For 8 crystals of space group I-4m2, the table lists degree of spin polarisation near the Fermi level, density of states near the Fermi level and maximum atomic spin moment. These are calculated values, obtained with PBE in Quantum ESPRESSO 7.5. These calculations start from structures relaxed earlier with PBEsol.

```
crystal,degree of spin polarisation (%),DOS within 0.2 eV of the Fermi level (states/eV per atom),max. spin moment of an atom (μB)
TaVO4,90.5,0.5,1.46
TaMnC,35.1,0.6,2.05
ZrVIrSi2,44.4,0.6,1.48
Cd2Co3O5,63.9,0.6,2.35
NbMnC,24.1,0.6,2.12
ZrVCoSi2,6.8,0.7,0.87
CoCuPt2,53.7,1.0,1.90
CoNiPt2,59.5,1.1,1.92
```

Of all the crystals here, Cd2Co3O5 has the largest maximum atomic spin moment (2.35 μB) and ZrVCoSi2 the smallest (0.87 μB). Comparing maximum atomic spin moment with degree of spin polarisation near the Fermi level across these crystals, I find no recognisable pattern. Averaged over the 3 crystals that contain vanadium, the maximum atomic spin moment is 1.27 μB. For the others it is 2.07 μB.